# Young's modulus and Poisson's ratio for a set of crystals of space group Pmn2_1

Below, 15 crystals of space group Pmn2_1 are compared by their Young's modulus and Poisson's ratio. Every entry is a calculated result, obtained with PET-OMAD-S in UPET 0.3.1.

\begin{tabular}{lrr}
\hline
crystal & Young's modulus (GPa) & Poisson's ratio \\
\hline
AlHO2 & 352.99 & 0.159 \\
FeSeS & 265.95 & 0.194 \\
GaHO2 & 249.66 & 0.231 \\
ZrTiSi2 & 229.15 & 0.230 \\
InHO2 & 171.81 & 0.279 \\
Pd2SiGe & 144.26 & 0.338 \\
Al2AsP & 99.41 & 0.280 \\
Cu2AgSn & 88.44 & 0.362 \\
AlGa2SbAs2 & 87.95 & 0.252 \\
Si2Ge3Pb & 79.49 & 0.278 \\
InPd2Bi & 78.72 & 0.376 \\
GePb2C & 62.56 & 0.314 \\
CuAg2Pb & 61.23 & 0.364 \\
In2SbAs & 55.17 & 0.303 \\
In2PBr & 35.57 & 0.286 \\
\hline
\end{tabular}

Crystals with a higher Poisson's ratio tend to have a lower Young's modulus. The tendency does not hold for Pd2SiGe and Si2Ge3Pb. Of the two, Pd2SiGe has the higher Poisson's ratio, at 0.338 compared with 0.278. Its Young's modulus, however, is higher: 144.26 GPa compared with 79.49 GPa.